Summary of calculated lattice parameter c, mean nearest-neighbour distance and lattice parameter b in crystals of space group Ama2 that contain selenium

For 15 crystals of space group Ama2 that contain selenium, the table gives the lattice parameter c, mean nearest-neighbour distance and lattice parameter b. These are calculated values, obtained with PBEsol in VASP.

| crystal | c (Å) | mean nearest-neighbour distance (Å) | b (Å) |
|---|---|---|---|
| ZrZnCu2Se4 | 9.5402 | 2.40 | 8.829 |
| CdAg2SnTe2Se2 | 12.6109 | 2.65 | 8.797 |
| Ag2HgGeTe3Se | 12.3140 | 2.60 | 8.756 |
| Al2CdTe2Se2 | 11.3475 | 2.51 | 8.581 |
| AlInAg2Se4 | 11.5194 | 2.46 | 8.439 |
| CdAg2SiSe4 | 11.3509 | 2.41 | 8.391 |
| GaAgSe2 | 11.4051 | 2.44 | 8.319 |
| In2CdSe4 | 11.6051 | 2.59 | 8.259 |
| CdCu2SnSe4 | 11.5036 | 2.43 | 8.233 |
| CuAgHgSnSe4 | 12.1191 | 2.48 | 8.231 |
| CdAg2SnSe2S2 | 11.8622 | 2.51 | 8.219 |
| CuAgHgGeSe4 | 11.1125 | 2.43 | 8.200 |
| CuAg2AsSe4 | 9.9571 | 2.42 | 8.188 |
| MgZnSnSe4 | 11.1925 | 2.50 | 8.147 |
| ZnIn2Se4 | 11.5059 | 2.52 | 8.032 |

The lattice parameter c is largest for CdAg2SnTe2Se2, with 12.6109 Å, and smallest for ZrZnCu2Se4, with 9.5402 Å. As a rule, the lattice parameter c is larger where the mean nearest-neighbour distance is larger, with some exceptions. The trend does not hold for MgZnSnSe4 and CdCu2SnSe4. With 2.50 Å against 2.43 Å, MgZnSnSe4 has the larger mean nearest-neighbour distance, and still its lattice parameter c, at 11.1925 Å, is smaller than that of CdCu2SnSe4, at 11.5036 Å.